Crystals of space group P3m1 and their shear modulus, elastic constant C12, elastic constant C33 and formation energy

Below are 13 crystals of space group P3m1. The columns give their shear modulus, elastic constant C12, elastic constant C33 and formation energy. These values come from PET-MAD-S 1.6 calculations in UPET.

```json
[
  {"crystal": "Hf2TaSi3C6", "shear modulus (GPa)": 89, "C12 (GPa)": 98.74, "C33 (GPa)": 421.4, "formation energy (eV/atom)": -0.2024},
  {"crystal": "Ge3C", "shear modulus (GPa)": 59, "C12 (GPa)": 49.37, "C33 (GPa)": 237.1, "formation energy (eV/atom)": 0.5602},
  {"crystal": "Si2Ge2PbC", "shear modulus (GPa)": 47, "C12 (GPa)": 48.66, "C33 (GPa)": 161.7, "formation energy (eV/atom)": 0.3517},
  {"crystal": "ZnBeS2", "shear modulus (GPa)": 45, "C12 (GPa)": 57.00, "C33 (GPa)": 190.6, "formation energy (eV/atom)": -1.0919},
  {"crystal": "Si6GePb", "shear modulus (GPa)": 42, "C12 (GPa)": 45.51, "C33 (GPa)": 158.0, "formation energy (eV/atom)": 0.1965},
  {"crystal": "AlGa2As3", "shear modulus (GPa)": 40, "C12 (GPa)": 38.50, "C33 (GPa)": 134.8, "formation energy (eV/atom)": -0.5012},
  {"crystal": "Ge3Pb", "shear modulus (GPa)": 26, "C12 (GPa)": 34.19, "C33 (GPa)": 100.4, "formation energy (eV/atom)": 0.1829},
  {"crystal": "Zn3Te2Se", "shear modulus (GPa)": 26, "C12 (GPa)": 32.36, "C33 (GPa)": 97.5, "formation energy (eV/atom)": -0.6640},
  {"crystal": "Mg2Zn3BeTe6", "shear modulus (GPa)": 20, "C12 (GPa)": 27.45, "C33 (GPa)": 87.0, "formation energy (eV/atom)": -0.7023},
  {"crystal": "ScAlIn4As6", "shear modulus (GPa)": 19, "C12 (GPa)": 43.94, "C33 (GPa)": 108.1, "formation energy (eV/atom)": -0.5157},
  {"crystal": "Mg5Cd3S8", "shear modulus (GPa)": 18, "C12 (GPa)": 50.05, "C33 (GPa)": 96.4, "formation energy (eV/atom)": -1.3550},
  {"crystal": "Cd4HgTe5", "shear modulus (GPa)": 13, "C12 (GPa)": 31.27, "C33 (GPa)": 66.5, "formation energy (eV/atom)": -0.5073},
  {"crystal": "CsKHfF6", "shear modulus (GPa)": 9, "C12 (GPa)": 24.02, "C33 (GPa)": 34.4, "formation energy (eV/atom)": -3.7050}
]
```

The elastic constant C12 mostly grows with the elastic constant C33. A few crystals may break this pattern. Compare AlGa2As3 with Mg5Cd3S8. The elastic constant C33 is higher for AlGa2As3, at 134.8 GPa against 96.4 GPa. The elastic constant C12 of AlGa2As3, 38.50 GPa, is nevertheless lower than that of Mg5Cd3S8, 50.05 GPa. Split the table by whether the crystals contain carbon. The 3 that do have a mean elastic constant C12 of 65.59 GPa. The rest have 38.43 GPa.